Calculated substitution energy and density of states near the Fermi level (method PBE+D3(BJ), code VASP) are tabulated for 12 point defects in crystals that contain niobium.

```
crystal,crystal structure,defect,substitution energy (eV),DOS within 0.4 eV of the Fermi level (states/eV per atom)
NbWMo2S8,P3m1,"Bi-doped, cell of 36 atoms",5.334,0.28
NbW2MoS8,P-6m2,"Sb-doped, cell of 36 atoms",4.928,0.26
TaNbW2S8,Pmm2,"Bi-doped, cell of 24 atoms",4.553,0.37
ZrNbMo2S8,P3m1,"Sb-doped, cell of 36 atoms",3.937,0.37
NbW3Te8,Pm,"In-doped, cell of 48 atoms",2.788,0.37
Nb2W2Se3S5,P3m1,"P-doped, cell of 36 atoms",1.945,0.38
NbWSe4,P-3m1,"As-doped, cell of 36 atoms",1.637,0.42
NbSeS,P-3m1,"P-doped, cell of 24 atoms",1.567,0.69
TaNbSe3S,P3m1,"Bi-doped, cell of 36 atoms",1.508,0.63
NbMoTe2Se2,P-6m2,"Bi-doped, cell of 24 atoms",0.512,0.42
NbTe2,C2/m,"Ta-doped, cell of 27 atoms",0.351,0.41
Ta3NbS8,Pmm2,"Cl-doped, cell of 24 atoms",-0.601,0.55
```

Substitution energy and density of states near the Fermi level mostly move in opposite directions in this set. P-doped NbSeS has a higher substitution energy than Ta-doped NbTe2, 1.567 eV against 0.351 eV, but a higher density of states near the Fermi level, 0.69 states/eV per atom against 0.41 states/eV per atom. This runs against the trend. The mean substitution energy is 3.531 eV for the 6 crystals that contain tungsten and 1.212 eV for all others. Bi-doped NbWMo2S8 marks the upper end of the substitution energy range with 5.334 eV, and Cl-doped Ta3NbS8 the lower end with -0.601 eV. The energies refer to neutral defects and to atoms taken from or given to the pure elements.